Using SIESTA with PBE, we computed the maximum gap near the Fermi level and maximum atomic spin moment of 7 magnesium vacancies in crystals that contain oxygen, and the table reports the results. The crystal structures had been relaxed with PBEsol before these calculations.

| crystal | crystal structure | defect | max. gap near the Fermi level (eV) | max. spin moment of an atom (μB) |
|---|---|---|---|---|
| Mg2SiO4 | Imma | Mg vacancy (site 2 of 3), cell of 27 atoms | 4.7 | 0.673 |
| MgZnO2 | P3m1 | Mg vacancy, +2% biaxial strain in the (0001) plane, cell of 35 atoms | 2.0 | 0.325 |
| MgGa2O4 | R3m | Mg vacancy (4-fold site), cell of 27 atoms | 1.8 | 0.550 |
| Mg3B2O6 | Pnnm | Mg vacancy (site 1 of 2), cell of 43 atoms | 5.2 | 0.233 |
| Mg3Zn2O5 | R-3m | Mg vacancy (site 2 of 2), cell of 39 atoms | 2.9 | 0.213 |
| Mg2GeSnO6 | R3 | Mg vacancy (site 1 of 2), cell of 39 atoms | 2.1 | 0.312 |
| Mg4SiGeO8 | P3m1 | Mg vacancy (site 2 of 2), cell of 27 atoms | 3.7 | 0.359 |

For these crystals, knowing the maximum atomic spin moment says little about the maximum gap near the Fermi level. The largest maximum atomic spin moment in the table belongs to the Mg vacancy in Mg2SiO4 (0.673 μB), and the smallest to the Mg vacancy in Mg3Zn2O5 (0.213 μB).